Calculated maximum atomic spin moment and density of states near the Fermi level of point defects in crystals that contain iron

The table gives calculated values for 8 point defects in crystals that contain iron. It shows the maximum atomic spin moment and density of states near the Fermi level. We used BLYP in SIESTA for all of them. The structures used here come from an earlier relaxation with PBEsol.

| crystal | crystal structure | defect | max. spin moment of an atom (μB) | DOS within 0.4 eV of the Fermi level (states/eV per atom) |
|---|---|---|---|---|
| FeCoNiPt | Pmmm | 25% Al | 2.78 | 0.82 |
| Fe5Ni4Pt | P4/mmm | 20% Mn | 3.12 | 0.85 |
| ZnFe2HgSb4 | P-3m1 | Zn-on-Sb antisite (site 3 of 4), cell of 48 atoms | 1.54 | 0.78 |
| ZrFe2 | cubic Laves | Pt-doped, cell of 24 atoms | 1.73 | 0.97 |
| Fe3Ni5Pt4 | Cmmm | Fe-on-Ni antisite (next to 4 Fe, 6 Ni and 2 Pt), cell of 24 atoms | 3.08 | 0.85 |
| Ba2TaFeO6 | P4/mmm | 16.7% N | 2.68 | 0.19 |
| FePt | P4/mmm | H interstitial, cell of 33 atoms | 2.90 | 1.04 |
| FeCo | P3m1 | 8.33% Ni | 2.28 | 1.32 |

The density of states near the Fermi level does not tell us much about the maximum atomic spin moment in this table. There is no clear pattern.